Here are the Debye temperature and band gap for 12 crystals that contain phosphorus. All values were calculated with r2SCAN, using the unnamed code.

```
crystal             elastic Debye temperature (K)  band gap (eV)
Al2Ga4As3P3 (P1)                           413.98            1.7
NaMgP (P4/nmm)                             417.43            2.3
IrP3 (Im-3)                                544.22            0.3
Al3CuP2Se2 (P-4m2)                         398.13            1.2
In2PN (P-4m2)                              322.04            0.0
TiPN3 (Amm2)                               655.15            0.9
MoP2 (Cmc2_1)                              641.42            0.0
TaNbP2 (P-6m2)                             497.82            0.0
In5AsP4 (I-4)                              291.04            0.8
Ga2SbP (Pmc2_1)                            335.99            0.5
AlGaSbP (P222_1)                           357.42            0.8
In4P3N (P-43m)                             309.28            0.0
```

Knowing the band gap of one of these crystals doesn't tell you much about its Debye temperature.